The table lists the formation energy, Young's modulus, mean nearest-neighbour distance and bulk modulus of 19 crystals that contain aluminium, calculated with MACE-MPA-0+D3(BJ) in MACE.

\begin{tabular}{lrrrrr}
\hline
crystal & structure & formation energy (eV/atom) & Young's modulus (GPa) & mean nearest-neighbour distance (Å) & bulk modulus (GPa) \\
\hline
YScAl2N4 & R-3m & -1.552 & 333.8 & 2.1476 & 224 \\
Al3InO6 & Pc & -2.798 & 295.7 & 1.9028 & 219 \\
Y2Sc3AlN6 & Cm & -1.787 & 288.4 & 2.1906 & 164 \\
La2AlGaO6 & R-3 & -3.262 & 240.3 & 2.0227 & 188 \\
YScAl2O6 & P-3m1 & -3.457 & 228.4 & 1.9243 & 181 \\
ScAlN2 & Pmn2\_1 & -1.635 & 186.3 & 1.9419 & 157 \\
AlInCu2O4 & Pnnm & -1.693 & 139.7 & 1.8991 & 149 \\
Al4AsN3 & P-43m & -0.869 & 135.3 & 1.9860 & 162 \\
NbAlC2 & P6\_3mc & 0.200 & 117.7 & 2.0232 & 136 \\
Al3GaS6 & R3 & -1.028 & 113.5 & 2.3676 & 103 \\
YAlN2 & P3m1 & -1.350 & 104.7 & 1.9898 & 141 \\
Al2GaB2As5 & Imm2 & -0.099 & 102.7 & 2.2766 & 91 \\
Al2GaAs2P & Cm & -0.437 & 101.5 & 2.3893 & 89 \\
LaAlAu2O4 & C2/m & -2.016 & 99.0 & 2.0221 & 113 \\
Al2In2Sb3P & Pmm2 & -0.116 & 58.1 & 2.5628 & 57 \\
InAlSb2 & P-4m2 & -0.060 & 54.0 & 2.7049 & 52 \\
Al4TeSe2S & P3 & -0.617 & 46.3 & 2.4257 & 33 \\
Al2CdTe4 & spinel & -0.352 & 44.8 & 2.7907 & 53 \\
Al5Ga2InTe3Se5 & Pm & -0.489 & 41.0 & 2.5055 & 28 \\
\hline
\end{tabular}

Crystals with a higher bulk modulus mostly have a lower formation energy. NbAlC2 does not follow this tendency: its bulk modulus is higher than that of Al4TeSe2S (136 GPa compared with 33 GPa), yet its formation energy is higher (0.200 eV/atom compared with -0.617 eV/atom). LaAlAu2O4 and Al4AsN3 form another exception. Although Al4AsN3 has the higher bulk modulus of the two, at 162 GPa compared with 113 GPa, its formation energy of -0.869 eV/atom is higher than the -2.016 eV/atom of LaAlAu2O4. The highest formation energy belongs to NbAlC2 (0.200 eV/atom). The lowest belongs to YScAl2O6 (-3.457 eV/atom). The 5 crystals that contain oxygen have a mean formation energy of -2.645 eV/atom. For the others, the mean is -0.728 eV/atom.

These calculations do not show whether all of these crystals can be made, and some exist only on paper.